# Minimum optical phonon frequency and volume per atom for a set of crystals that contain sulfur

The values of minimum optical phonon frequency and volume per atom below were calculated, not measured. They cover 16 crystals that contain sulfur and were obtained with r2SCAN in GPAW 26.7.0.

| crystal | structure | min. optical phonon at Γ (cm⁻¹) | volume per atom (Å³) |
|---|---|---|---|
| Pb2SeS | P3m1 | 29.5 | 29.11 |
| Pb3Se2S | P-3m1 | 29.2 | 28.40 |
| TlBiS2 | R-3m | 39.4 | 27.22 |
| SnPbSeS | R3m | 32.0 | 27.08 |
| ZnHgSeS | R3m | 29.4 | 24.20 |
| Zn2TeS | R3m | 54.8 | 23.72 |
| ZnHgS2 | P3m1 | 39.9 | 22.62 |
| CdSnS2 | P4/mmm | 45.5 | 22.17 |
| Ge4Se3S | P4/mmm | -142.5 | 21.43 |
| Zn2SeS | P3m1 | 63.6 | 21.01 |
| Cu2HgGeS4 | I-42m | 43.2 | 20.06 |
| MgAl2S4 | spinel | 140.0 | 18.91 |
| PtS | P4_2/mmc | 107.8 | 18.65 |
| NaNbS2 | P6_3/mmc | 55.6 | 17.87 |
| CoSbS | P2_13 | 119.4 | 16.54 |
| ZrSO | half-Heusler | 51.8 | 15.87 |

For the minimum optical phonon frequency, Ge4Se3S marks the low end of the table and MgAl2S4 the high end. Where the volume per atom is larger, the minimum optical phonon frequency is usually lower. The tendency does not hold for TlBiS2 and Ge4Se3S. TlBiS2 has a larger volume per atom (27.22 Å³ vs. 21.43 Å³). Its minimum optical phonon frequency is nonetheless higher (39.4 cm⁻¹ vs. -142.5 cm⁻¹). For the 6 crystals that contain selenium, the mean minimum optical phonon frequency is 6.9 cm⁻¹. For the rest it is 69.7 cm⁻¹. Ge4Se3S and Zn2SeS have nearly the same volume per atom, 21.43 Å³ and 21.01 Å³. Their minimum optical phonon frequency differs clearly: -142.5 cm⁻¹ against 63.6 cm⁻¹. Some entries in the phonon table are negative. These are imaginary frequencies, listed with a minus sign. They show that the structure is unstable as given. These results do not tell us whether every crystal here can be made. Some of them exist only on paper.